For 16 crystals that contain oxygen I calculated the transverse speed of sound, mean nearest-neighbour distance and Young's modulus with PBEsol, running the calculations in Quantum ESPRESSO. The table lists the results.

| crystal | transverse speed of sound (km/s) | mean nearest-neighbour distance (Å) | Young's modulus (GPa) |
|---|---|---|---|
| NaNO2 (Imm2) | 2.327 | 1.56 | 31 |
| GeO2 (P3_121) | 2.389 | 1.75 | 60 |
| SiO2 (rutile) | 7.045 | 1.77 | 508 |
| Hf2SiGeO8 (I-4) | 3.562 | 1.79 | 271 |
| CuRhO2 (R-3m) | 2.544 | 1.88 | 128 |
| AlAgO2 (I-42d) | 1.623 | 1.92 | 42 |
| YAl2InO6 (P-3m1) | 4.108 | 1.93 | 228 |
| AlInO3 (R3m) | 3.910 | 1.94 | 231 |
| ZrGeO4 (Cmmm) | 4.352 | 1.94 | 277 |
| LiBiO3 (R3c) | 2.955 | 2.03 | 160 |
| Cr3GaO (Pm-3m) | 4.069 | 2.05 | 316 |
| CsNbO3 (P4mm) | 2.444 | 2.10 | 81 |
| SrMg3O4 (Pm-3m) | 4.757 | 2.28 | 216 |
| BaMg3O4 (Pm-3m) | 3.859 | 2.39 | 157 |
| Ca3SiO (Pm-3m) | 4.485 | 2.52 | 128 |
| Ba4SeO3 (Pm-3m) | 2.420 | 2.94 | 82 |

Crystals with a higher transverse speed of sound mostly have a higher Young's modulus as well. Ca3SiO has a higher transverse speed of sound than Hf2SiGeO8 (4.485 km/s against 3.562 km/s), yet its Young's modulus is lower (128 GPa against 271 GPa). Of all the crystals here, SiO2 has the highest Young's modulus (508 GPa) and NaNO2 the lowest Young's modulus (31 GPa). Of the crystals in the table, 3 contain silicon. Their mean Young's modulus is 302 GPa, while the others average 155 GPa.